**Calculated density of states near the Fermi level, maximum zone-centre phonon frequency without LO shift, lattice parameter a and minimum optical phonon frequency of crystals of space group Fd-3m**

The table lists the density of states near the Fermi level, maximum zone-centre phonon frequency without LO shift, lattice parameter a and minimum optical phonon frequency of 9 crystals of space group Fd-3m. All values were calculated with LDA in SIESTA.

\begin{tabular}{lrrrr}
\hline
crystal & DOS within 0.2 eV of the Fermi level (states/eV per atom) & max. phonon at Γ, no LO shift (cm⁻¹) & a (Å) & min. optical phonon at Γ (cm⁻¹) \\
\hline
Ir & 1.7 & 336.60 & 7.10 & -134.30 \\
LiCd & 0.3 & 374.35 & 6.47 & 139.77 \\
AlAu & 0.5 & 221.22 & 6.42 & 81.49 \\
AlAg & 0.4 & 240.26 & 6.38 & 122.20 \\
Co & 1.5 & 495.83 & 6.34 & 67.81 \\
LiAl & 0.2 & 392.47 & 6.26 & 284.80 \\
LiGa & 0.2 & 394.22 & 6.08 & 186.94 \\
AlCu & 0.4 & 342.25 & 5.91 & 136.71 \\
LiZn & 0.3 & 473.30 & 5.91 & 181.28 \\
\hline
\end{tabular}

Split the table by whether the crystals contain lithium. The 4 that do have a mean density of states near the Fermi level of 0.2 states/eV per atom. The others have 0.9 states/eV per atom. In most cases, where the density of states near the Fermi level is higher, the minimum optical phonon frequency is lower. Where a frequency below is negative, it is imaginary. In that case the structure does not hold in this form.